So far, 9 films that contain silicon have been calculated with rev-vdW-DF2 in CP2K 2026.2, and their density of states near the Fermi level and work function are listed in the table. As input, the calculations used structures previously relaxed with PBE.

```
crystal         crystal structure    film  DOS within 0.2 eV of the Fermi level (states/eV per atom)  work function (eV)
TiCoSi(001)                  Pnma   6.9 Å                                                        1.2                3.81
TiTaSi2(11-20)               R-3m   5.4 Å                                                        1.0                4.69
VSi2(0001)                 P6_222  12.7 Å                                                        0.8                4.43
TiNbSi4(110)                 F222   4.2 Å                                                        0.7                4.39
NbWSi4(100)                  C2/m   8.0 Å                                                        0.6                4.44
LaRuSi3(100)                 I4mm   6.4 Å                                                        0.5                4.21
MoSiC2(11-20)              P6_3mc   6.2 Å                                                        0.4                4.94
Si5Ge3C2(100)               I-4m2   5.4 Å                                                        0.4                5.17
ZnIr2Si2(0001)              P-3m1  16.5 Å                                                        0.4                5.25
```

With some exceptions, the crystals whose density of states near the Fermi level is higher show a smaller work function. Against this trend, TiTaSi2(11-20) has a higher density of states near the Fermi level than LaRuSi3(100) (1.0 states/eV per atom and 0.5 states/eV per atom), but its work function of 4.69 eV is larger than the 4.21 eV of LaRuSi3(100). On average, the work function comes to 4.30 eV for the 3 crystals that contain titanium, against 4.74 eV for the rest. Ranked by work function, ZnIr2Si2(0001) stands at the top with 5.25 eV and TiCoSi(001) at the bottom with 3.81 eV.